Values of maximum atomic spin moment and gap between filled and empty levels for 9 point defects in crystals that contain fluorine are given below. They were calculated with GPAW at the PBE level. All structures had first been relaxed using PBEsol.

```
crystal  crystal structure                                                             defect  max. spin moment of an atom (μB)  gap between filled and empty levels (eV)
KMgF3     cubic perovskite                                         Sb-doped, cell of 40 atoms                              0.30                                       0.0
CaF2                  Pnma                                       Ca vacancy, cell of 23 atoms                              0.26                                       0.0
Y3SiF5               P-62m                                        Y vacancy, cell of 26 atoms                              0.09                                       0.0
PbF2                  R-3m  Se-doped, −3% biaxial strain in the (111) plane, cell of 24 atoms                              0.25                                       0.0
Tl2SiF6              Fm-3m                                         Pb-doped, cell of 36 atoms                              0.21                                       0.3
SrCaF4                R-3m                                   F interstitial, cell of 25 atoms                              0.42                                       0.4
PH4F                P6_3mc                          H vacancy (next to 1 F), cell of 35 atoms                              0.35                                       1.1
MgF2                  Pa-3                                          S-doped, cell of 24 atoms                              0.44                                       1.2
LiNbF6                 R-3                                         Ru-doped, cell of 32 atoms                              2.11                                       1.5
```

In most cases, the crystal with the larger gap between filled and empty levels also has the larger maximum atomic spin moment. The tendency does not hold for Pb-doped Tl2SiF6 and Sb-doped KMgF3. Here Pb-doped Tl2SiF6 has the larger gap between filled and empty levels, 0.3 eV against 0.0 eV, but a smaller maximum atomic spin moment, 0.21 μB against 0.30 μB.